## Crystals of space group I-4m2: elastic constant C13, Poisson's ratio, isotopically pure lattice thermal conductivity at 300 K and bulk modulus

For 12 crystals of space group I-4m2, we calculated the elastic constant C13, Poisson's ratio, isotopically pure lattice thermal conductivity at 300 K and bulk modulus with PET-MAD-S 1.6, using UPET 0.3.1, and collect the results here.

\begin{tabular}{lrrrr}
\hline
crystal & C13 (GPa) & Poisson's ratio & lattice thermal conductivity at 300 K, single isotopes (W/(m K)) & bulk modulus (GPa) \\
\hline
AlB2N3 & 164.1 & 0.19 & 215 & 297.3 \\
AlGa2N3 & 150.9 & 0.25 & 132 & 195.7 \\
AlIn2N3 & 131.1 & 0.29 & 77 & 159.8 \\
Al2GaAs3 & 48.9 & 0.25 & 42 & 66.7 \\
AlGa2As3 & 47.3 & 0.25 & 33 & 65.3 \\
MgZn4Te5 & 34.7 & 0.29 & 19 & 44.1 \\
MgZn2SeS2 & 53.4 & 0.31 & 15 & 64.9 \\
Mg2Zn3SeS4 & 53.8 & 0.32 & 15 & 64.9 \\
GaIn2SbAs2 & 40.4 & 0.28 & 10 & 52.7 \\
Cd3SeS2 & 51.3 & 0.38 & 8 & 56.4 \\
Cd2HgSeS2 & 48.5 & 0.38 & 1 & 53.6 \\
MgHg4S5 & 50.2 & 0.39 & 1 & 54.9 \\
\hline
\end{tabular}

Broadly, a higher elastic constant C13 goes with a higher bulk modulus in this set. Cd3SeS2 runs against this trend: its elastic constant C13 is higher than that of AlGa2As3 (51.3 GPa against 47.3 GPa), yet its bulk modulus, at 56.4 GPa, is lower than the 65.3 GPa of AlGa2As3.